In this table, 6 films that contain nitrogen appear with their ionisation energy and electron affinity. None of the numbers were measured. All were calculated with PBEsol+D3(BJ) in SIESTA. The geometries come from an earlier relaxation with r2SCAN.

| crystal | crystal structure | film | ionisation energy (eV) | electron affinity (eV) |
|---|---|---|---|---|
| Si2SnN4(010) | P2_1/m | 4.6 Å | 5.674 | 5.61 |
| Al3GaP2N2(11-20) | P3m1 | 8.7 Å | 5.006 | 4.01 |
| Si3As3N(0001) | P6_3/m | 9.6 Å | 5.153 | 4.02 |
| AlGa5N6(10-10) | P31m | 14.3 Å | 5.848 | 3.71 |
| AlIn2P2N(11-20) | P3m1 | 7.7 Å | 5.253 | 4.29 |
| MgGa2SiN4(100) | I-42m | 11.4 Å | 5.767 | 5.57 |

Of all entries, Si2SnN4(010) has the largest electron affinity (5.61 eV) and AlGa5N6(10-10) the smallest (3.71 eV). Sorting the entries by ionisation energy does not put them in any recognisable order of electron affinity. The 3 crystals that contain silicon have a mean electron affinity of 5.07 eV. For the others, the mean is 4.00 eV.